We used Quantum ESPRESSO 7.5 with LDA to calculate the maximum atomic spin moments of 8 crystals of space group P2/m, and the table summarizes what came out. Unlike the other columns, the mean atomic mass comes straight from the chemical formula and was not calculated.

| crystal | max. spin moment of an atom (μB) | mean atomic mass (u) |
|---|---|---|
| Fe3Au5 | 2.82 | 144.0 |
| Fe3Ni2Au3 | 2.67 | 109.5 |
| Co5Ni2Pt3 | 1.76 | 99.7 |
| HfTaV2S8 | 0.67 | 59.8 |
| Fe3Ni5 | 2.43 | 57.6 |
| V3IrO8 | 0.60 | 39.4 |
| Mg4CdCuO6 | 0.58 | 30.8 |
| Mg4CdNiO6 | 1.51 | 30.4 |

Across the table, the maximum atomic spin moment ranges from 0.58 μB for Mg4CdCuO6 to 2.82 μB for Fe3Au5. As a rule, though not in every case, the crystals with a higher mean atomic mass are also those with a larger maximum atomic spin moment. V3IrO8 and Mg4CdNiO6 go against this tendency: with a mean atomic mass of 39.4 u, V3IrO8 exceeds Mg4CdNiO6 (30.4 u) in this respect, yet its maximum atomic spin moment, 0.60 μB, is smaller than that of Mg4CdNiO6, 1.51 μB. A similar mean atomic mass, 30.8 u for Mg4CdCuO6 and 30.4 u for Mg4CdNiO6, does not mean a similar maximum atomic spin moment here: the values are 0.58 μB and 1.51 μB. Averaged over the 3 crystals that contain iron, the maximum atomic spin moment is 2.64 μB, whereas the remaining crystals average 1.02 μB.